The table below lists the interlayer binding energy, ionisation energy, electron affinity and mean nearest-neighbour distance of 9 sheets that contain tellurium, calculated with PBE+D3(BJ) in GPAW.

| crystal | form | binding energy of the two layers (J/m²) | ionisation energy (eV) | electron affinity (eV) | mean nearest-neighbour distance (Å) |
|---|---|---|---|---|---|
| BiSbTe3 | parallel, Te over Te | 0.2352 | 4.878 | 4.25 | 3.05 |
| Bi2Te3 | parallel, Te over a deeper Te | 0.4482 | 4.952 | 4.40 | 3.09 |
| BiSbTeSe2 | parallel, Se over Se | 0.2227 | 5.409 | 4.67 | 2.90 |
| MoTe2 | turned 180°, Te over a hollow | 0.4983 | 4.807 | 3.79 | 2.71 |
| HfTeS | parallel, S over Hf | 0.4278 | 5.231 | 5.20 | 2.66 |
| MnBi2Te4 | parallel, Te over Te | 0.2447 | 4.554 | 4.05 | 2.96 |
| Bi2TeSe2 | parallel, Se over Te | 0.4119 | 5.479 | 4.77 | 2.94 |
| InTe | turned 180°, Te over In | 0.2967 | 5.057 | 4.06 | 2.82 |
| Y2Te2Se | turned 180°, Te over Te | 0.2573 | 5.671 | 5.02 | 2.96 |

On the whole, the electron affinity follows the ionisation energy, with a higher ionisation energy usually accompanied by a larger electron affinity. Compared with HfTeS, Bi2TeSe2 has the higher ionisation energy (5.479 eV against 5.231 eV), but its electron affinity, 4.77 eV, is smaller than the 5.20 eV of HfTeS. Among these crystals, the largest electron affinity belongs to HfTeS, at 5.20 eV, and the smallest to MoTe2, at 3.79 eV. A mean electron affinity of 4.82 eV holds for the 3 crystals that contain selenium, against 4.29 eV for all others.